**Crystals with the rock-salt structure and their density and volume per atom**

We look at the density and volume per atom of 14 crystals with the rock-salt structure. The numbers are calculated, not measured. The method is RPBE+D4, and the program is the unnamed code. Note the difference in origin: the mean atomic mass is set by the formula, while the other values are calculated.

| crystal | density (g/cm³) | mean atomic mass (u) | volume per atom (Å³) |
|---|---|---|---|
| KBr | 2.6 | 59.5 | 38.49 |
| CaO | 3.3 | 28.0 | 14.06 |
| MgO | 3.5 | 20.2 | 9.47 |
| AlN | 4.2 | 20.5 | 8.09 |
| SrO | 4.9 | 51.8 | 17.53 |
| TiC | 5.0 | 29.9 | 9.92 |
| ScAs | 5.0 | 59.9 | 19.79 |
| MnO | 5.1 | 35.5 | 11.53 |
| BaO | 5.9 | 76.7 | 21.65 |
| GeSe | 5.9 | 75.8 | 21.33 |
| MnSe | 6.0 | 67.0 | 18.41 |
| CdTe | 7.4 | 120.0 | 27.06 |
| GaN | 7.5 | 41.9 | 9.23 |
| WC | 15.9 | 97.9 | 10.22 |

Crystals with a higher mean atomic mass mostly have a higher density as well. This is a tendency, not a strict rule. Compare KBr with TiC. The mean atomic mass of KBr is higher, 59.5 u against 29.9 u. But the density of KBr is lower, 2.6 g/cm³ against 5.0 g/cm³. Why is KBr less dense than TiC? Not because its atoms are lighter, since they are not. The cause is space: 38.49 Å³ per atom in KBr, 9.92 Å³ in TiC. Density divides mean atomic mass by volume per atom. The larger volume wins. Likewise, compare BaO with GaN. The mean atomic mass of BaO is 76.7 u, and that of GaN is 41.9 u. The higher mean atomic mass belongs to BaO. The density of BaO is nevertheless lower, with 5.9 g/cm³ against 7.5 g/cm³. BaO is less dense than GaN, even with heavier atoms. The explanation lies in how much room they take. In BaO, each atom occupies 21.65 Å³. In GaN, each occupies 9.23 Å³. With density set by mass over volume per atom, this is the full reason. Down one group, in the series MgO 3.5 g/cm³, CaO 3.3 g/cm³, SrO 4.9 g/cm³, BaO 5.9 g/cm³, the density does not follow a single direction.